The table listed the electron affinity and minimum direct gap of 16 films that contain germanium, calculated with PW91 in VASP. The crystal structures had been relaxed beforehand with PBEsol.

```
crystal,crystal structure,film,electron affinity (eV),minimum direct gap (eV)
Sr2Ca2SiGe(100),Pmn2_1,9.8 Å,2.63,0.3
Cu2GeS3(010),Cc,16.7 Å,4.66,0.4
TaGe2Sb(11-20),R3m,3.7 Å,4.38,0.6
HgGeSe2(100),Pmn2_1,3.9 Å,5.29,0.6
Ge2SnTe2Se(010),Cm,4.2 Å,3.99,0.6
Sc2GeTe2Se2(010),Imm2,8.5 Å,4.20,0.7
Si3GeC2(110),C222_1,9.1 Å,4.26,0.7
Ge2SiN4(010),P2_1/m,7.6 Å,4.99,1.0
SiGeSn2(11-20),R3m,"8.5 Å, H-capped",3.83,1.0
SiGe3(11-20),P3m1,"11.9 Å, H-capped",3.54,1.1
SiGe4Sn(11-20),P3m1,"8.2 Å, H-capped",3.58,1.2
GeSnO4(010),P2_1/c,9.3 Å,6.37,1.8
Si3Ge(11-20),R3m,"3.9 Å, H-capped",2.97,2.1
SiGe(110),zinc blende,"3.9 Å, H-capped",2.88,2.2
Cs2GeCl6(111),Fm-3m,17.7 Å,4.28,2.3
SiGeN2O(001),P2_1,9.6 Å,3.86,2.9
```

No clear relation between the minimum direct gap and the electron affinity appeared in this table. For the 3 crystals that contain selenium, the mean minimum direct gap came to 0.6 eV. The remaining crystals averaged 1.4 eV. No crystal in the table exceeded SiGeN2O(001) in minimum direct gap, which came to 2.9 eV, and none fell below Sr2Ca2SiGe(100), at 0.3 eV.